# The net spin moment per atom and degree of spin polarisation near the Fermi level of some crystals that contain silicon

We calculated the net spin moment per atom and degree of spin polarisation near the Fermi level of 10 crystals that contain silicon with AM05. The calculations were run in SIESTA. The results are in the table. The relaxation of the structures was done beforehand, with PBEsol. The mean atomic mass is fixed by the formula. The calculations do not change it.

| crystal | net moment per atom (μB) | mean atomic mass (u) | degree of spin polarisation (%) |
|---|---|---|---|
| MnSi (P2_13) | 0.4 | 41.5 | 26.16 |
| NbMnSi2 (P2_1) | 0.2 | 51.0 | 4.43 |
| VPdPt2Si2Ge2 (Pm) | 0.1 | 93.6 | 1.43 |
| CoNiW2Si2 (R-3m) | 0.2 | 90.2 | 5.97 |
| FeSi (rock salt) | 0.5 | 42.0 | 57.62 |
| MnCo2Si (Heusler) | 1.2 | 50.2 | 91.62 |
| LaMnSi (P4/nmm) | 0.6 | 74.0 | 62.50 |
| Co2WSi (Heusler) | 0.2 | 82.4 | 40.43 |
| CrCo2Si (Heusler) | 1.0 | 49.5 | 91.98 |
| Fe2SiGe (P2_1) | 0.5 | 53.1 | 40.18 |

Crystals with a higher degree of spin polarisation near the Fermi level mostly have a larger net spin moment per atom as well. This is a trend, not a strict rule. The trend does not hold for Co2WSi and MnSi. Co2WSi has a degree of spin polarisation near the Fermi level of 40.43 % and MnSi one of 26.16 %. Still, the net spin moment per atom of Co2WSi is smaller: 0.2 μB against 0.4 μB. CrCo2Si has the highest degree of spin polarisation near the Fermi level in the table, at 91.98 %. VPdPt2Si2Ge2 has the lowest degree of spin polarisation near the Fermi level, at 1.43 %.